For 8 films that contain arsenic I calculated the mean nearest-neighbour distance, electron affinity, surface energy and minimum direct gap with PBEsol, using the unnamed plane-wave code, and collected the results below.

```
crystal           crystal structure    film  mean nearest-neighbour distance (Å)  electron affinity (eV)  surface energy (J/m²)  minimum direct gap (eV)
AlGaAsN(11-20)                 P3m1   7.0 Å                                 2.01                     4.0                    0.1                    0.921
In3AsPN(11-20)                 P3m1   8.0 Å                                 2.34                     4.5                    0.4                    0.649
ZnSnAsP(010)                     Cc   4.1 Å                                 2.38                     4.3                    0.6                    1.313
Al5SbAs3P(11-20)                R3m   4.0 Å                                 2.40                     3.8                    0.6                    1.915
GaIn3As4(010)                    Cm  10.6 Å                                 2.54                     4.2                    0.6                    0.713
In3AsP2(010)                   Imm2  18.9 Å                                 2.55                     4.4                    0.7                    0.642
KHgAs(11-20)               P6_3/mmc   6.8 Å                                 2.79                     3.7                    0.4                    0.209
Ba2CdAs2(100)                Cmc2_1   9.1 Å                                 2.85                     2.9                    0.8                    0.541
```

- Of all the crystals here, KHgAs(11-20) has the smallest minimum direct gap, 0.209 eV, and Al5SbAs3P(11-20) the largest, 1.915 eV.
- Crystals with a larger mean nearest-neighbour distance mostly have a smaller minimum direct gap, though not in every case.
- This does not hold for Al5SbAs3P(11-20) and AlGaAsN(11-20), though: the mean nearest-neighbour distance of Al5SbAs3P(11-20) is larger (2.40 Å compared with 2.01 Å), yet its minimum direct gap is larger than that of AlGaAsN(11-20) (1.915 eV compared with 0.921 eV).
- 4 of the crystals contain phosphorus. Their minimum direct gap averages 1.130 eV, while the others come to 0.596 eV.